**How crystals of three elements differ in density, shear modulus and volume per atom**

For 9 crystals of three elements, the density, shear modulus and volume per atom shown below come from calculations with MACE-MPA-0+D3(BJ), run in MACE.

\begin{tabular}{lrrrr}
\hline
crystal & structure & density (g/cm³) & shear modulus (GPa) & volume per atom (Å³) \\
\hline
AlIn2Se3 & P1 & 4.785 & 14.30 & 28.5 \\
P2Te2Se & R-3m & 5.665 & 20.13 & 23.2 \\
Si3GeS8 & I-42m & 2.749 & 15.20 & 20.8 \\
Zn5HgS6 & Pm & 4.864 & 26.23 & 20.5 \\
MgSn5O6 & Pmm2 & 5.512 & 18.61 & 17.9 \\
Mg2SO4 & P2/c & 2.348 & 25.21 & 14.6 \\
Si5SnC6 & P3m1 & 4.087 & 134.24 & 11.2 \\
MgGeO3 & R32 & 4.911 & 98.56 & 9.8 \\
CaBeO4 & P2\_1/c & 3.245 & 48.71 & 9.6 \\
\hline
\end{tabular}

Looking at shear modulus alone, Si5SnC6 leads with 134.24 GPa, and AlIn2Se3 trails with 14.30 GPa. Where the shear modulus is higher, the volume per atom is mostly smaller. Si5SnC6 and CaBeO4 go against this tendency. Si5SnC6 has the higher shear modulus (134.24 GPa against 48.71 GPa), yet its volume per atom is larger than that of CaBeO4: 11.2 Å³ compared with 9.6 Å³.